**Minimum direct gap and ionisation energy for films that contain lithium**

We calculated the minimum direct gap and ionisation energy of 9 films that contain lithium with PBEsol, using SIESTA, and the results are listed below. The geometries come from an earlier relaxation with PBE.

| crystal | crystal structure | film | minimum direct gap (eV) | ionisation energy (eV) |
|---|---|---|---|---|
| LiBC(11-20) | P6_3/mmc | 4.1 Å | 0.486 | 3.74 |
| LiP5(100) | Pna2_1 | 10.5 Å | 0.654 | 4.32 |
| LiAgF2(100) | Pmn2_1 | 9.4 Å | 1.618 | 5.96 |
| Li2ZrO3(010) | C2/c | 4.5 Å | 1.679 | 4.61 |
| KLi2PS4(100) | I-42m | 9.8 Å | 2.562 | 5.63 |
| Li2TaNbO6(11-20) | R-3 | 7.8 Å | 2.616 | 6.80 |
| Li3AgBrCl3(100) | I4mm | 7.8 Å | 3.462 | 5.95 |
| LiTaO3(0001) | R-3 | 9.7 Å | 4.456 | 6.78 |
| Li2CO3(001) | C2/c | 8.7 Å | 5.260 | 6.15 |

The ionisation energy ranges from 3.74 eV for LiBC(11-20) up to 6.80 eV for Li2TaNbO6(11-20). If you compare pairs of crystals, the one with the larger minimum direct gap mostly also has the higher ionisation energy. Not every pair follows this. For KLi2PS4(100) the minimum direct gap is 2.562 eV and the ionisation energy is 5.63 eV. For LiAgF2(100) they are 1.618 eV and 5.96 eV. So the larger minimum direct gap here comes with the lower ionisation energy. The mean ionisation energy is 6.08 eV for the 4 crystals that contain oxygen and 5.12 eV for all others.